## Table of shear modulus, effective hole mass, Poisson's ratio and effective electron mass for crystals that contain magnesium

Below are 6 crystals that contain magnesium. For each one the shear modulus, effective hole mass, Poisson's ratio and effective electron mass were calculated with SOGGA, using VASP 6.6.1. Keep in mind that calculations of this kind cannot tell us whether every crystal here can be made. Some are known only on paper.

| crystal | shear modulus (GPa) | hole mass (mₑ) | Poisson's ratio | electron mass (mₑ) |
|---|---|---|---|---|
| CaMgGaAgSe4 (I-4) | 7.9 | 1.9 | 0.42 | 0.162 |
| Mg2AlCuSe4 (I-42m) | 18.6 | 0.6 | 0.36 | 0.146 |
| Mg3BeSe4 (P-43m) | 19.3 | 0.5 | 0.34 | 0.187 |
| MgBe3Se4 (P-43m) | 33.4 | 0.4 | 0.30 | 0.404 |
| MgZn2SeS2 (I-4m2) | 25.3 | 0.4 | 0.34 | 0.167 |
| Mg2GaAgSe4 (I-42m) | 15.5 | 0.4 | 0.37 | 0.134 |

There is a trend. A higher shear modulus tends to go with a lower Poisson's ratio. MgBe3Se4 has the highest shear modulus in the table, 33.4 GPa. The lowest shear modulus belongs to CaMgGaAgSe4, with 7.9 GPa.